We calculated the minimum direct gaps of 10 crystals that contain aluminium with r2SCAN+rVV10, using VASP 6.6.1, and collected the results in the table below. The geometries used here had been relaxed with PBE first. The mean atomic mass comes straight from the formula, not from the calculations.

| crystal | minimum direct gap (eV) | mean atomic mass (u) |
|---|---|---|
| BeAl2O4 (Pnma) | 6.954 | 18 |
| YAlO3 (Cc) | 4.077 | 33 |
| AlInO3 (C2/m) | 2.577 | 38 |
| LuScAl2O6 (P4/mmm) | 2.463 | 37 |
| YAlGa2N4 (Pm) | 2.364 | 39 |
| AlGa4N5 (R3m) | 2.249 | 38 |
| LuAlGaN3 (Imm2) | 2.203 | 52 |
| AlGa3P4 (R3m) | 2.010 | 45 |
| YAlGaN3 (Imm2) | 1.843 | 38 |
| NbAlSn2O6 (P4/mmm) | 0.828 | 45 |

The minimum direct gap is largest for BeAl2O4 (6.954 eV) and smallest for NbAlSn2O6 (0.828 eV). The minimum direct gap mostly goes down as the mean atomic mass goes up. YAlGa2N4 and YAlGaN3 are an exception. YAlGa2N4 has a higher mean atomic mass than YAlGaN3 (39 u and 38 u), but a larger minimum direct gap (2.364 eV and 1.843 eV). Some of these crystals exist only on paper. Whether the others can all be made is not something these calculations show.